Table of mean nearest-neighbour distance and minimum direct gap, calculated with PBEsol in SIESTA 5.4.2, covering 7 films that contain aluminium.

```
crystal	crystal structure	film	mean nearest-neighbour distance (Å)	minimum direct gap (eV)
Al2BiAs(11-20)	R3m	8.6 Å	2.545	1.09
Al2O3(11-20)	R-3	4.8 Å	1.786	3.44
ScAlN2(110)	P4/mmm	8.6 Å	2.075	1.25
InAlSb2(11-20)	R3m	4.4 Å	2.688	1.40
LiAlO2(11-20)	R-3m	4.2 Å	1.871	2.40
SrAl2Si2(11-20)	P-3m1	8.4 Å	2.608	0.77
AlP(10-10)	wurtzite	16.8 Å	2.354	1.82
```

The largest minimum direct gap in the table is that of Al2O3(11-20) (3.44 eV), the smallest that of SrAl2Si2(11-20) (0.77 eV). Most crystals with a larger mean nearest-neighbour distance have a smaller minimum direct gap, but the trend is not strict. The trend fails for InAlSb2(11-20) and Al2BiAs(11-20). Although the mean nearest-neighbour distance of InAlSb2(11-20) is larger (2.688 Å, against 2.545 Å), its minimum direct gap is larger, at 1.40 eV against 1.09 eV.